Below are 11 sulfur vacancies in crystals that contain sulfur with their outward shift of the neighbours and maximum atomic spin moment, each calculated with PBE using VASP.

| crystal | crystal structure | defect | mean outward shift of neighbours (Å) | max. spin moment of an atom (μB) |
|---|---|---|---|---|
| Cd3CoS4 | Amm2 | S vacancy (next to 2 Cd and 2 Co), cell of 31 atoms | 0.50 | 2.13 |
| Cr2FeS4 | spinel | S vacancy, cell of 27 atoms | 0.20 | 3.02 |
| HfTiS4 | Pc | S vacancy (site 1 of 4), cell of 23 atoms | 0.20 | 0.52 |
| KCrS2 | R-3m | S vacancy, cell of 27 atoms | 0.16 | 3.27 |
| Co3S4 | Fd-3m | S vacancy, cell of 27 atoms | 0.15 | 1.50 |
| ScVSi2S2 | P4mm | S vacancy (next to 4 Sc and 1 V), cell of 23 atoms | 0.05 | 0.84 |
| MgMnS2 | Cm | S vacancy (next to 3 Mg and 2 Mn), cell of 31 atoms | -0.13 | 4.17 |
| Na2SO4 | Fddd | S vacancy, cell of 27 atoms | -0.20 | 1.23 |
| CsLiSO4 | P6_3 | S vacancy, cell of 27 atoms | -0.24 | 1.25 |
| MnS | I-4m2 | S vacancy, +2% biaxial strain in the (001) plane, cell of 31 atoms | -0.39 | 4.15 |
| Co9S8 | Fm-3m | S vacancy (4-fold site), cell of 33 atoms | -0.39 | 1.21 |

The outward shift of the neighbours does not follow the maximum atomic spin moment in any clear way here.